This data set lists the longitudinal speed of sound and Grüneisen parameter of 9 crystals that contain molybdenum, all calculated with PBEsol in VASP.

```
crystal  structure  longitudinal speed of sound (km/s)  Grüneisen parameter at 300 K
MoB2      P6_3/mmc                                 9.3                          1.25
WMoSi4      P4/mmm                                 7.7                          1.67
NbMo          Cmmm                                 6.0                          1.63
WMo2        I4/mmm                                 6.0                          1.68
TiNbMo2       Cmmm                                 5.9                          1.64
TaMo3        Fm-3m                                 5.8                          1.59
WMo      CsCl type                                 5.8                          1.69
TiMo          Cmmm                                 5.7                          1.71
Ta3Mo        Fm-3m                                 4.5                          1.76
```

- The Grüneisen parameter is largest for Ta3Mo, with 1.76, and smallest for MoB2, with 1.25.
- Across the table, crystals with a larger Grüneisen parameter tend to have a lower longitudinal speed of sound, although the trend is not strict.
- An example that runs the other way is WMoSi4, whose Grüneisen parameter of 1.67 is larger than the 1.59 of TaMo3, while its longitudinal speed of sound, 7.7 km/s, is higher than the 5.8 km/s found for TaMo3.